# Point defects in crystals that contain tellurium and their calculated change in volume per atom and distance to the site's neighbours

This table covers 9 point defects in crystals that contain tellurium. For each crystal it gives the change in volume per atom and distance to the site's neighbours. The values come from calculations with r2SCAN+D3(BJ), run in VASP.

```
crystal    crystal structure                      defect  change in volume (%)  mean distance to neighbours (Å)
Mo2TeSe2S               P3m1  As-doped, cell of 24 atoms                −1.079                           2.5288
Ga3InTe4                P3m1                    16.7% Si                −0.188                           2.5666
Hf4TeSe7                P3m1                    14.3% Cl                −2.215                           2.6464
WMoTeSe3                P3m1  Nb-doped, cell of 24 atoms                 0.621                           2.6525
Pt3TeSe4S                 Cm   I-doped, cell of 27 atoms                 3.082                           2.7761
Sn2Te2SeS               P3m1                    12.5% Bi                 0.989                           2.7775
Sb2Te2Se                 P-1  As-doped, cell of 30 atoms                −0.958                           2.9390
GaInTe2                 P3m1                    16.7% Br                −3.098                           2.9679
Bi2Te3                  R-3m   I-doped, cell of 35 atoms                 0.987                           3.2690
```

I-doped Pt3TeSe4S has the largest change in volume per atom in the table, at 3.082 %. GaInTe2 with 16.7% Br has the smallest, at −3.098 %. Knowing the distance to the site's neighbours of a crystal here says little about its change in volume per atom. In distance to the site's neighbours, Hf4TeSe7 with 14.3% Cl and Nb-doped WMoTeSe3 hardly differ (2.6464 Å and 2.6525 Å). In change in volume per atom they differ clearly (−2.215 % and 0.621 %). 3 crystals in the table contain sulfur. Their mean change in volume per atom is 0.997 %. The mean for the other crystals is −0.808 %.